Point defects in crystals that contain gallium compared by maximum shift of a host atom, maximum atomic spin moment, outward shift of the neighbours and defect formation energy

The table lists maximum shift of a host atom, maximum atomic spin moment, outward shift of the neighbours and defect formation energy for 8 point defects in crystals that contain gallium. All values were calculated with PBEsol in VASP.

\begin{tabular}{lrrrrrr}
\hline
crystal & crystal structure & defect & max. shift of a host atom (Å) & max. spin moment of an atom (μB) & mean outward shift of neighbours (Å) & defect formation energy (eV) \\
\hline
Sc3GaN4 & P-43m & Sc vacancy, cell of 31 atoms & 0.3 & 0.404 & 0.3 & 9.529 \\
Al3GaO6 & Cm & Al vacancy (site 3 of 3), cell of 29 atoms & 0.4 & 0.477 & 0.2 & 12.758 \\
ScGa2InO6 & R3 & Ga vacancy (site 1 of 2), cell of 39 atoms & 0.3 & 0.339 & 0.2 & 8.944 \\
GaInCu2O4 & P-3m1 & Ga vacancy, cell of 31 atoms & 0.2 & 0.217 & 0.2 & 6.469 \\
Sc4Al3GaN8 & Pm & Al vacancy (site 1 of 3), cell of 31 atoms & 0.2 & 0.145 & 0.2 & 7.220 \\
GaInO3 & R3c & In vacancy, cell of 39 atoms & 0.3 & 0.385 & 0.1 & 8.700 \\
GaInAg2Se4 & C2 & Se-on-In antisite, +2.4\% biaxial strain in the (110) plane, cell of 32 atoms & 0.4 & 0.171 & 0.1 & 2.619 \\
YAl4GaN6 & Cm & N vacancy (site 1 of 6), cell of 35 atoms & 0.2 & 0.168 & -0.1 & 3.023 \\
\hline
\end{tabular}

No crystal here exceeds the Al vacancy in Al3GaO6 in maximum atomic spin moment, at 0.477 μB. None falls below the Al vacancy in Sc4Al3GaN8, at 0.145 μB. The trend is positive. A larger maximum atomic spin moment usually comes with a higher defect formation energy.

The Se-on-In antisite in GaInAg2Se4 goes against this trend. Its maximum atomic spin moment is larger than that of the Al vacancy in Sc4Al3GaN8, 0.171 μB against 0.145 μB. Yet its defect formation energy is lower, 2.619 eV against 7.220 eV. The 4 crystals that contain oxygen have a mean maximum atomic spin moment of 0.354 μB. The others average 0.222 μB. The defects are neutral. Their energies refer to atoms exchanged with the pure elements.